The table below lists the shear modulus, volume per atom and longitudinal speed of sound of 11 crystals that contain oxygen, calculated with r2SCAN+rVV10 in the unnamed code.

| crystal | structure | shear modulus (GPa) | volume per atom (Å³) | longitudinal speed of sound (km/s) |
|---|---|---|---|---|
| ZnBe3O4 | I-42m | 114.7 | 7.877 | 9.32 |
| Be3CoO4 | I-42m | 107.2 | 7.897 | 9.39 |
| MgHf2ZnO6 | R3 | 68.3 | 11.396 | 5.76 |
| Ca2SnO4 | Pbam | 72.6 | 12.895 | 6.94 |
| Ca4SnPbO8 | P2/m | 66.0 | 13.274 | 6.28 |
| In2O3 | R-3 | 65.5 | 13.316 | 5.78 |
| Ca2PbO4 | Pbam | 60.5 | 13.652 | 5.76 |
| SrSb2O6 | P-31m | 51.5 | 14.349 | 5.64 |
| PbSb2O6 | R3 | 38.8 | 14.422 | 3.98 |
| WPbO4 | I4_1/a | 27.8 | 14.780 | 3.72 |
| PbSeO3 | P2_1/m | 22.2 | 15.540 | 3.45 |

As a rule, though not without exceptions, a higher shear modulus is accompanied by a smaller volume per atom. A counterexample is provided by Ca2SnO4 and MgHf2ZnO6. The former has the higher shear modulus, 72.6 GPa as opposed to 68.3 GPa, but the larger volume per atom, 12.895 Å³ as opposed to 11.396 Å³. Among the entries, ZnBe3O4 has the highest shear modulus, at 114.7 GPa, and PbSeO3 has the lowest shear modulus, at 22.2 GPa. A comparison of group means shows that the 5 crystals that contain lead average 43.1 GPa in shear modulus, and the others 80.0 GPa.